Below are density of states near the Fermi level and formation energy for 12 crystals that contain chromium. The values were computed with PBE, using VASP.

\begin{tabular}{lrr}
\hline
crystal & DOS within 0.2 eV of the Fermi level (states/eV per atom) & formation energy (eV/atom) \\
\hline
Ti4CrFe2Ni (R3m) & 0.7 & -0.295 \\
TiCrP (P-62m) & 0.6 & -0.964 \\
Cr4MoAs4C (P3m1) & 0.7 & 0.019 \\
HfCrN2 (Pmm2) & 0.2 & -0.879 \\
VCrP2 (Imm2) & 0.6 & -0.668 \\
CrCd2FePt2 (R3m) & 0.8 & 0.208 \\
HfCrW (Imma) & 0.5 & -0.119 \\
CrWN2 (P3m1) & 0.4 & -0.320 \\
TiCrCN (P4/mmm) & 0.6 & -0.686 \\
CrRu6Mo (Pmm2) & 1.0 & -0.005 \\
Cr3In2 (R-3m) & 1.1 & 0.350 \\
CrCoGe2 (P2\_1) & 0.7 & -0.063 \\
\hline
\end{tabular}

Of the crystals listed, Cr3In2 has the highest formation energy and TiCrP the lowest. Formation energy and density of states near the Fermi level tend to rise together: where formation energy is higher, density of states near the Fermi level is mostly higher. Compare CrWN2 and TiCrP: formation energy -0.320 eV/atom against -0.964 eV/atom, density of states near the Fermi level 0.4 states/eV per atom against 0.6 states/eV per atom. Here the higher formation energy comes with a density of states near the Fermi level that is lower.

Whether each crystal can be synthesized is not established by these calculations, and some are known only on paper.